## On the density, volume per atom, shear modulus and Debye temperature of crystals that contain gold

The table below lists the density, volume per atom, shear modulus and Debye temperature of 13 crystals that contain gold, all calculated at the PET-OMAD-S level with UPET 0.3.1.

```
crystal       structure  density (g/cm³)  volume per atom (Å³)  shear modulus (GPa)  elastic Debye temperature (K)
KAuTe          P6_3/mmc            6.545                 30.76                15.43                          162.6
CsAu          CsCl type            7.615                 35.97                 8.30                          104.8
SrCuAuGe2         I-4m2            8.400                 19.51                19.03                          188.1
Y2AgAu          Heusler            8.889                 22.54                30.91                          220.3
InAuSn2            P4mm            9.800                 23.27                 6.01                           93.1
AuPdSnSb           P3m1           10.635                 21.23                26.87                          192.8
Zn3Au        Cu3Au type           11.238                 14.52                23.18                          198.7
Nb6AuPt            Pm-3           11.523                 17.10                67.10                          313.1
Cu3Au4PdSn4        C2/m           12.070                 17.88                27.28                          193.3
InAu2Pd            P3m1           14.548                 17.55                24.71                          169.2
AlAu3        Cu3Au type           15.605                 16.44                 9.78                          105.8
LuAu2            I4/mmm           16.192                 19.45                41.81                          199.5
AgAuPt2            C2/m           18.292                 15.77                49.79                          221.2
```

- There is a general tendency for the Debye temperature to be higher in those crystals whose shear modulus is higher.
- Compare AuPdSnSb with Zn3Au. With 26.87 GPa against 23.18 GPa, AuPdSnSb has a higher shear modulus, yet its Debye temperature of 192.8 K is lower than the 198.7 K of Zn3Au.
- At 313.1 K, the Debye temperature of Nb6AuPt is the highest in the table, whereas that of InAuSn2, at 93.1 K, is the lowest.